The entries in the table are the minimum direct gaps of 9 crystals of three elements, computed with PW91 in SIESTA 5.4.2. The crystal structures used here had been relaxed beforehand with PBEsol. No calculation enters the mean atomic mass. It follows from the formula of each crystal.

| crystal | structure | mean atomic mass (u) | minimum direct gap (eV) |
|---|---|---|---|
| Lu2MgS4 | spinel | 72 | 1.675 |
| Sn2SeS3 | Imm2 | 69 | 0.681 |
| La3ReO8 | Cmcm | 61 | 1.893 |
| ScBiO3 | P4mm | 60 | 2.220 |
| AlBiO3 | P4mm | 57 | 2.474 |
| VGaC2 | P6_3mc | 36 | 1.045 |
| Ti3SnO8 | R-3 | 33 | 1.884 |
| ZrTi3O8 | Cm | 30 | 2.623 |
| Na3ScF6 | P2_1/c | 23 | 7.133 |

- There is a general tendency in the table for the mean atomic mass to be lower when the minimum direct gap is larger.
- An exception is found in La3ReO8 and VGaC2, where the crystal with the larger minimum direct gap, La3ReO8 (1.893 eV against 1.045 eV), has the higher mean atomic mass, 61 u against 36 u.
- A further exception is found for ScBiO3 and Ti3SnO8. The minimum direct gap of ScBiO3 is larger (2.220 eV against 1.884 eV), yet its mean atomic mass is higher (60 u against 33 u).
- The largest minimum direct gap in the table belongs to Na3ScF6 (7.133 eV), the smallest to Sn2SeS3 (0.681 eV).